# Crystals that contain platinum and their elastic constant C11 and shear modulus

For 9 crystals that contain platinum, the elastic constant C11 and shear modulus were obtained from PBEsol calculations carried out with Quantum ESPRESSO, and the results are collected in the following table.

| crystal | structure | C11 (GPa) | shear modulus (GPa) |
|---|---|---|---|
| CuPtMo6 | Pm-3 | 510.6 | 113.1 |
| FeNiPt2 | P4/mmm | 358.7 | 110.3 |
| AlCuPt2 | P4/mmm | 336.9 | 95.0 |
| PtAs2 | Pa-3 | 326.7 | 92.0 |
| Al4Co2NiPt | P4/mmm | 302.6 | 88.3 |
| TaGaPt | half-Heusler | 261.0 | 75.6 |
| TaInPt | half-Heusler | 255.2 | 71.2 |
| NbInPt | half-Heusler | 242.7 | 65.9 |
| Al2Pt | antifluorite | 184.2 | 41.4 |

Among the crystals in the table, CuPtMo6 has the highest shear modulus, at 113.1 GPa, while Al2Pt has the lowest, at 41.4 GPa. The ranking by elastic constant C11 coincides entirely with the ranking by shear modulus.